We calculated the formation energy and elastic constant C33 of 11 crystals of three elements with r2SCAN in the unnamed plane-wave code. The table gives the values.

```
crystal   structure  formation energy (eV/atom)  C33 (GPa)
Al5RhW2      P4/mmm                     -0.1450        288
TaWN           P3m1                     -0.3706        405
ScGaO3          R32                     -2.9084        307
InCuO2         R-3m                     -1.3282        350
W2SiC         P-6m2                      0.0227        609
AlIr2W       P4/mmm                     -0.6612        442
Zr4HfO10       I4/m                     -3.6969        571
TiMoSi         P3m1                     -0.0454        223
TaCuW2         P4mm                      0.1561        354
Nb3AlC2    P6_3/mmc                     -0.6818        353
Al3CoAg        P3m1                     -0.2422        253
```

The elastic constant C33 ranged from 223 GPa for TiMoSi to 609 GPa for W2SiC, so these two crystals had the lowest and the highest elastic constant C33 in the set. No clear connection between the formation energy and the elastic constant C33 was found in this set.